## Computed values for crystals that contain carbon: density, formation energy and mean nearest-neighbour distance

Using LDA as implemented in SIESTA, the density, formation energy and mean nearest-neighbour distance were computed for 11 crystals that contain carbon. The table summarizes these values. Unlike the other columns, the mean atomic mass is not calculated but is fixed by the chemical formula.

```json
[
  {"crystal": "Hf3CN2 (C2/m)", "density (g/cm³)": 13.909, "formation energy (eV/atom)": -2.0196, "mean atomic mass (u)": 96, "mean nearest-neighbour distance (Å)": 2.2410},
  {"crystal": "Ta3NbC4 (Pmmm)", "density (g/cm³)": 13.113, "formation energy (eV/atom)": -0.7207, "mean atomic mass (u)": 85, "mean nearest-neighbour distance (Å)": 2.2036},
  {"crystal": "Ti7NbC4 (R3m)", "density (g/cm³)": 5.138, "formation energy (eV/atom)": -0.7103, "mean atomic mass (u)": 40, "mean nearest-neighbour distance (Å)": 2.0814},
  {"crystal": "TiTa2W2C5 (C2/m)", "density (g/cm³)": 13.497, "formation energy (eV/atom)": -0.5063, "mean atomic mass (u)": 84, "mean nearest-neighbour distance (Å)": 2.1361},
  {"crystal": "NbC (WC type)", "density (g/cm³)": 7.758, "formation energy (eV/atom)": -0.2404, "mean atomic mass (u)": 52, "mean nearest-neighbour distance (Å)": 2.2503},
  {"crystal": "TaWSiC (R3m)", "density (g/cm³)": 12.807, "formation energy (eV/atom)": -0.2054, "mean atomic mass (u)": 101, "mean nearest-neighbour distance (Å)": 2.2528},
  {"crystal": "Si4GeC (C222_1)", "density (g/cm³)": 3.370, "formation energy (eV/atom)": 0.0927, "mean atomic mass (u)": 33, "mean nearest-neighbour distance (Å)": 2.0708},
  {"crystal": "NbSiC2 (P6_3mc)", "density (g/cm³)": 5.006, "formation energy (eV/atom)": 0.1295, "mean atomic mass (u)": 36, "mean nearest-neighbour distance (Å)": 1.9478},
  {"crystal": "TiSnPbC (P3m1)", "density (g/cm³)": 7.787, "formation energy (eV/atom)": 0.4195, "mean atomic mass (u)": 96, "mean nearest-neighbour distance (Å)": 2.3319},
  {"crystal": "GeSn3C2 (P3m1)", "density (g/cm³)": 6.404, "formation energy (eV/atom)": 0.7926, "mean atomic mass (u)": 75, "mean nearest-neighbour distance (Å)": 2.2584},
  {"crystal": "Ge2Pb3C (I-4m2)", "density (g/cm³)": 8.074, "formation energy (eV/atom)": 0.8060, "mean atomic mass (u)": 130, "mean nearest-neighbour distance (Å)": 2.5460}
]
```

Crystals with a higher mean atomic mass tend to have a higher density as well, although the relation is not strict. A case that does not fit is that of Ge2Pb3C and TiTa2W2C5. The mean atomic mass is 130 u for Ge2Pb3C and 84 u for TiTa2W2C5, and the density is 8.074 g/cm³ and 13.497 g/cm³, so the crystal with the higher mean atomic mass here has the lower density. Density depends on both atomic mass and volume per atom. For Ge2Pb3C, the volume per atom of 26.699 Å³, compared with 10.304 Å³ for TiTa2W2C5, more than offsets its heavier atoms, so Ge2Pb3C is the less dense crystal. Grouping the table shows a difference in density: a mean of 13.139 g/cm³ for the 3 crystals that contain tantalum, and 7.181 g/cm³ for the rest. Among the crystals in the table, Hf3CN2 has the highest density, at 13.909 g/cm³, and Si4GeC the lowest, at 3.370 g/cm³.